## Calculated values of mean nearest-neighbour distance and density for crystals of space group R3m that contain tin

Using CP2K 2026.2 with PBE, the mean nearest-neighbour distance and density were calculated for 15 crystals of space group R3m that contain tin, and the table below presents them side by side. Mean atomic mass is included for comparison, but it comes from the formula and not from the calculations.

| crystal | mean nearest-neighbour distance (Å) | mean atomic mass (u) | density (g/cm³) |
|---|---|---|---|
| Si9Sn5 | 2.498 | 60.5 | 3.907 |
| Si5Sn3 | 2.479 | 62.1 | 3.937 |
| Li2CdSi2Sn | 2.642 | 50.2 | 4.006 |
| Si3Sn2 | 2.513 | 64.3 | 4.041 |
| Si2Ge2Sn | 2.459 | 64.0 | 4.294 |
| CaSnO2 | 2.222 | 47.7 | 4.467 |
| SiGe2Sn | 2.496 | 73.0 | 4.663 |
| SiGe7Sn2 | 2.512 | 77.4 | 4.926 |
| GeSnSeS | 2.744 | 75.6 | 5.102 |
| CdSnTeS | 2.889 | 97.7 | 5.881 |
| GeSnCO | 2.111 | 54.8 | 5.901 |
| Ba4Ti3SnO12 | 2.106 | 50.2 | 5.959 |
| GeSnPb2 | 2.843 | 151.4 | 6.806 |
| BaZrHfSnO6 | 2.171 | 62.2 | 6.892 |
| Mo4Ge3Sn | 2.568 | 90.0 | 8.191 |

A general trend links the two properties, in that a larger mean nearest-neighbour distance usually comes with a higher mean atomic mass. Li2CdSi2Sn and Si2Ge2Sn run against this tendency. Li2CdSi2Sn has the larger mean nearest-neighbour distance (2.642 Å against 2.459 Å), while its mean atomic mass of 50.2 u is lower than the 64.0 u of Si2Ge2Sn. Of all the crystals in the table, CdSnTeS has the largest mean nearest-neighbour distance, at 2.889 Å, whereas Ba4Ti3SnO12 has the smallest mean nearest-neighbour distance, at 2.106 Å.

Calculations like these leave open whether every crystal listed here can be made. Some of them exist only on paper.